This table holds 6 crystals of four elements. Each row gives the formation energy, band gap, effective electron mass and mean nearest-neighbour distance, calculated with PBEsol+D3(BJ) in SIESTA.

<table>
<tr><th>crystal</th><th>formation energy (eV/atom)</th><th>band gap (eV)</th><th>electron mass (mₑ)</th><th>mean nearest-neighbour distance (Å)</th></tr>
<tr><td>NaAgAu2F8 (I422)</td><td>-1.39</td><td>0.89</td><td>1.61</td><td>2.0395</td></tr>
<tr><td>NaZnHBr2 (Pmmm)</td><td>-1.00</td><td>1.56</td><td>0.63</td><td>2.3792</td></tr>
<tr><td>CaCdS2O8 (Amm2)</td><td>-1.89</td><td>3.52</td><td>0.49</td><td>1.6308</td></tr>
<tr><td>Cd3Br2Cl2F2 (Fmmm)</td><td>-1.32</td><td>2.27</td><td>0.29</td><td>2.3644</td></tr>
<tr><td>Rb2Tl2BrCl5 (I4mm)</td><td>-1.49</td><td>0.43</td><td>0.23</td><td>2.8097</td></tr>
<tr><td>Al3GaIn2N6 (Cm)</td><td>-1.01</td><td>1.59</td><td>0.19</td><td>1.9370</td></tr>
</table>

As a rule, a larger band gap comes with a smaller mean nearest-neighbour distance. The rule is a tendency, not a law. NaAgAu2F8 has a band gap of 0.89 eV and a mean nearest-neighbour distance of 2.0395 Å. NaZnHBr2 has a larger band gap, 1.56 eV. Its mean nearest-neighbour distance, 2.3792 Å, is nonetheless larger. This pair goes against the trend. The mean nearest-neighbour distance ranges from 1.6308 Å for CaCdS2O8 to 2.8097 Å for Rb2Tl2BrCl5.